I computed the minimum direct gaps for 7 crystals of three elements with DD-RSH-CAM, using VASP, and collect the results in the following table. The structures used here had already been relaxed with r2SCAN. The mean atomic mass is not a result of my calculations. It follows directly from the formula.

| crystal | structure | minimum direct gap (eV) | mean atomic mass (u) |
|---|---|---|---|
| KZnF3 | cubic perovskite | 12.27 | 32.29 |
| BaMg2As2 | P-3m1 | 2.14 | 67.16 |
| AlGaO3 | R3c | 7.57 | 28.94 |
| Ga2SiS | I-42d | 2.24 | 49.90 |
| Zn3CdS4 | P-43m | 3.57 | 54.60 |
| AlBiO3 | R3c | 4.90 | 56.79 |
| SrCa2S3 | P-3m1 | 4.80 | 43.99 |

The minimum direct gap and the mean atomic mass tend to move in opposite directions: where the minimum direct gap is larger, the mean atomic mass is mostly lower. The tendency does not hold for AlBiO3 and Ga2SiS: although the minimum direct gap of AlBiO3 (4.90 eV) is larger than that of Ga2SiS (2.24 eV), the mean atomic mass of AlBiO3 (56.79 u) is higher than that of Ga2SiS (49.90 u). Among these crystals, the minimum direct gap of KZnF3 is largest, at 12.27 eV, while that of BaMg2As2 is smallest, at 2.14 eV. Averaged over the 3 crystals that contain sulfur, the minimum direct gap is 3.54 eV. The remaining crystals average 6.72 eV.